Crystals of space group I-4: net spin moments per atom

The net spin moments per atom given here for 12 crystals of space group I-4 are calculated values, obtained with PBEsol in Quantum ESPRESSO. The mean atomic mass listed in the table is obtained from the formula alone.

| crystal | mean atomic mass (u) | net moment per atom (μB) |
|---|---|---|
| Li4VO4 | 16 | 0.111 |
| HfMo2SiO8 | 44 | 0.167 |
| HfV2SiO8 | 36 | 0.167 |
| SrZrOsPbO6 | 67 | 0.199 |
| SrCaHfRuO6 | 50 | 0.200 |
| SrZrRuPbO6 | 58 | 0.200 |
| Cu4SiSnO8 | 38 | 0.251 |
| LiCoPO4 | 23 | 0.429 |
| MnGaCu2Se4 | 71 | 0.500 |
| LiCrPO4 | 22 | 0.571 |
| LiFePO4 | 23 | 0.571 |
| LiMnPO4 | 22 | 0.714 |

The largest net spin moment per atom in the table is found for LiMnPO4 (0.714 μB), the smallest for Li4VO4 (0.111 μB). Within this set, the mean atomic mass gives no clear indication of the net spin moment per atom.